Calculated density of states near the Fermi level and Fermi velocity for crystals of three elements

VASP calculations at the RPBE level gave the density of states near the Fermi level and Fermi velocity of the 10 crystals of three elements listed here. Crystal structures come from a prior relaxation with PBEsol. The mean atomic mass is not a calculated result but follows from the formula.

| crystal | DOS within 0.2 eV of the Fermi level (states/eV per atom) | mean atomic mass (u) | mean Fermi velocity (×10⁵ m/s) |
|---|---|---|---|
| ZrTiS2 (P4mm) | 0.768 | 50.80 | 4.2 |
| TiWC2 (P-6m2) | 0.365 | 63.93 | 6.1 |
| ScTiC2 (R-3m) | 0.435 | 29.21 | 5.7 |
| TaNbC2 (P-6m2) | 0.810 | 74.47 | 3.4 |
| ScVAl2 (Pmmm) | 0.819 | 37.47 | 2.8 |
| NiPtSi2 (P4mm) | 0.252 | 77.49 | 5.7 |
| Al2CoIr (Heusler) | 0.395 | 76.28 | 3.4 |
| CoNiPd2 (Pmm2) | 1.042 | 82.62 | 3.0 |
| TaSiC2 (R3m) | 0.382 | 58.26 | 3.7 |
| AlCoAg (I4mm) | 0.473 | 64.59 | 4.3 |

Crystals with a higher density of states near the Fermi level mostly have a lower Fermi velocity. One exception: ZrTiS2 has a higher density of states near the Fermi level than Al2CoIr (0.768 states/eV per atom against 0.395 states/eV per atom), while its Fermi velocity is higher (4.2 ×10⁵ m/s against 3.4 ×10⁵ m/s). The Fermi velocity is highest for TiWC2 (6.1 ×10⁵ m/s) and lowest for ScVAl2 (2.8 ×10⁵ m/s). Averaged over the 3 crystals that contain titanium, the Fermi velocity is 5.3 ×10⁵ m/s. The remaining crystals average 3.8 ×10⁵ m/s.